### Table of maximum gap near the Fermi level, change in volume per atom and distance to the site's neighbours for point defects in crystals that contain indium

Each row gives the maximum gap near the Fermi level, change in volume per atom and distance to the site's neighbours of one of 9 point defects in crystals that contain indium, as calculated with r2SCAN in VASP 6.6.1.

| crystal | crystal structure | defect | max. gap near the Fermi level (eV) | change in volume (%) | mean distance to neighbours (Å) |
|---|---|---|---|---|---|
| Al5InP6 | C222 | Te-doped, cell of 24 atoms | 1.71 | 2.52 | 2.713 |
| GaIn3SbP3 | R3m | Sn-doped, cell of 32 atoms | 0.23 | 2.06 | 2.664 |
| Al3InAs4 | P-43m | Sn-doped, cell of 32 atoms | 1.18 | 1.83 | 2.648 |
| GaIn2P3 | Imm2 | Sn-doped, cell of 30 atoms | 1.10 | 0.96 | 2.583 |
| Sc4InN5 | I4/mmm | Pb-doped, cell of 50 atoms | 0.67 | 0.63 | 2.320 |
| Al3InSbP3 | Pmm2 | Sn-doped, cell of 32 atoms | 0.93 | 0.16 | 2.571 |
| ScAlInN3 | P3m1 | 8.33% O | 2.22 | −0.02 | 2.287 |
| In5As2P3 | Cm | 16.7% Si | 0.59 | −0.22 | 2.566 |
| AlIn3O6 | R3 | 8.33% Ge | 2.27 | −0.94 | 1.968 |

The largest change in volume per atom in the table belongs to Te-doped Al5InP6 (2.52 %), the smallest to AlIn3O6 with 8.33% Ge (−0.94 %). Crystals with a larger change in volume per atom mostly have a larger distance to the site's neighbours as well. Pb-doped Sc4InN5 and Sn-doped Al3InSbP3 do not fit. The change in volume per atom is larger for Pb-doped Sc4InN5 (0.63 % against 0.16 %), while the distance to the site's neighbours of Pb-doped Sc4InN5 is smaller (2.320 Å against 2.571 Å).